Below you find the band gaps for 14 crystals of four elements. The numbers are calculated values. We used PBEsol in ABINIT. The column for mean atomic mass needs no calculation. The formula gives it directly.

\begin{tabular}{lrr}
\hline
crystal & band gap (eV) & mean atomic mass (u) \\
\hline
Si5Ge2SnC4 (P3m1) & 0.0 & 37.70 \\
AlGaAsN (R3m) & 0.0 & 46.41 \\
KTi2BiO6 (P4/mmm) & 1.9 & 43.98 \\
HfTiPb2O6 (P4/mmm) & 1.7 & 73.68 \\
LuYTa2O8 (P2) & 4.0 & 62.81 \\
Al2BAsP2 (I-4m2) & 0.6 & 33.61 \\
MgTiAl2O6 (P4/mmm) & 0.5 & 22.21 \\
Mg2Ga3InO8 (R-3m) & 2.7 & 35.76 \\
BaTiAl2O6 (R32) & 1.6 & 33.52 \\
CsPbIF2 (P4/mmm) & 2.0 & 101.00 \\
Cs2LiAsI6 (P4/mmm) & 0.0 & 110.91 \\
Sr2TiNbO6 (P4/mmm) & 0.0 & 41.20 \\
SiGeN2O (Cm) & 3.5 & 28.95 \\
Ga5SbAs2P2 (Cm) & 0.5 & 68.22 \\
\hline
\end{tabular}

The band gap and the mean atomic mass do not follow each other in any clear way in this set. The mean band gap is 0.3 eV for the 4 crystals that contain arsenic. It is 1.8 eV for all the others.